## Transverse speed of sound, Young's modulus and elastic constant C12 across crystals of three elements

I ran 11 crystals of three elements through the unnamed plane-wave code at the PBEsol level. The table gives their transverse speed of sound, Young's modulus and elastic constant C12.

```
crystal	structure	transverse speed of sound (km/s)	Young's modulus (GPa)	C12 (GPa)
AgAu3O2	R-3m	0.9	30	64
La5Pb3Br	P6_3/mcm	1.9	78	42
Sn3PbSe4	Pm-3m	2.1	77	14
HfWSi	I4mm	2.5	211	139
Ga2GeS	I-42d	2.7	88	50
TiPt2Mo5	P-4m2	2.8	262	166
Ti3NbGe2	I4mm	3.1	167	147
TaW2N3	P-6m2	3.5	496	190
MgSnO3	R-3	3.7	199	123
Nb2Al3Ni	P6_3/mmc	4.3	277	71
TaVC2	P4/mmm	4.6	555	244
```

The transverse speed of sound ranges from 0.9 km/s for AgAu3O2 to 4.6 km/s for TaVC2. There is a rough trend. A higher transverse speed of sound mostly comes with a higher Young's modulus. The trend breaks for Ti3NbGe2 and HfWSi. Their transverse speeds of sound are 3.1 km/s and 2.5 km/s, their Young's moduli 167 GPa and 211 GPa. So Ti3NbGe2 has the higher transverse speed of sound but a lower Young's modulus.